For 12 crystals that contain titanium, the density and density of states near the Fermi level were calculated with PBE in GPAW 26.7.0 and collected in the table below.

```
crystal    structure  density (g/cm³)  DOS within 0.2 eV of the Fermi level (states/eV per atom)
Ti4TeSe3       P-6m2            6.331                                                      0.656
Ti7Nb2         P-6m2            5.523                                                      1.303
TiTaSi2C4       P3m1            5.659                                                      0.279
TiGa8         I4/mmm            6.338                                                      0.660
Ti4TeO3        P-6m2            6.180                                                      0.914
Ti3Sb          Pm-3n            6.218                                                      1.705
TiCrSb         P-62m            6.936                                                      0.884
TiNbAl4         Amm2            4.200                                                      0.635
SrZrTi2O6     P4/mmm            5.207                                                      0.524
HfTiMoN3        P3m1            9.579                                                      0.532
TiWSi4          F222            6.836                                                      0.329
Ti2Ag       P6_3/mmc            6.405                                                      1.313
```

The density of states near the Fermi level and the density showed no clear relation in this table. With almost equal densities of states near the Fermi level, 0.524 states/eV per atom for SrZrTi2O6 and 0.532 states/eV per atom for HfTiMoN3, the two crystals still differed clearly in density: 5.207 g/cm³ against 9.579 g/cm³.